**Films that contain chlorine compared by electron affinity, minimum direct gap and ionisation energy**

This table contains calculated values of electron affinity, minimum direct gap and ionisation energy for 9 films that contain chlorine. All calculations were done in VASP using LDA. Structural relaxation had been carried out beforehand with r2SCAN.

```json
[
  {"crystal": "Rb2TeCl6(111)", "crystal structure": "Fm-3m", "film": "6.1 Å", "electron affinity (eV)": 3.7, "minimum direct gap (eV)": 2.89, "ionisation energy (eV)": 6.3},
  {"crystal": "RbCl(001)", "crystal structure": "rock salt", "film": "16.7 Å", "electron affinity (eV)": 1.7, "minimum direct gap (eV)": 4.50, "ionisation energy (eV)": 6.2},
  {"crystal": "LiAgCl2(10-10)", "crystal structure": "R-3m", "film": "7.5 Å", "electron affinity (eV)": 4.5, "minimum direct gap (eV)": 2.11, "ionisation energy (eV)": 6.6},
  {"crystal": "AgCl(001)", "crystal structure": "–", "film": "11 Å, Ag at the surface", "electron affinity (eV)": 5.0, "minimum direct gap (eV)": 2.03, "ionisation energy (eV)": 5.9},
  {"crystal": "CuAgCl2(001)", "crystal structure": "–", "film": "11 Å, Cu at the surface", "electron affinity (eV)": 5.3, "minimum direct gap (eV)": 0.85, "ionisation energy (eV)": 5.6},
  {"crystal": "YClO(100)", "crystal structure": "P4/nmm", "film": "3.9 Å", "electron affinity (eV)": 2.7, "minimum direct gap (eV)": 4.96, "ionisation energy (eV)": 7.5},
  {"crystal": "KCl(110)", "crystal structure": "CsCl type", "film": "10.6 Å", "electron affinity (eV)": 1.7, "minimum direct gap (eV)": 4.13, "ionisation energy (eV)": 5.8},
  {"crystal": "Rb2PdCl6(111)", "crystal structure": "Fm-3m", "film": "22.8 Å", "electron affinity (eV)": 5.7, "minimum direct gap (eV)": 1.19, "ionisation energy (eV)": 6.8},
  {"crystal": "RbK2Cl3(010)", "crystal structure": "Immm", "film": "6.4 Å", "electron affinity (eV)": 1.6, "minimum direct gap (eV)": 4.71, "ionisation energy (eV)": 6.3}
]
```

For most crystals in the table, a larger electron affinity corresponds to a smaller minimum direct gap. One exception is YClO(100). Its electron affinity is larger than that of RbCl(001) (2.7 eV against 1.7 eV), but its minimum direct gap, 4.96 eV, is larger than that of RbCl(001), 4.50 eV. Separating the 3 crystals that contain silver from the others gives mean minimum direct gaps of 1.66 eV and 3.73 eV, respectively.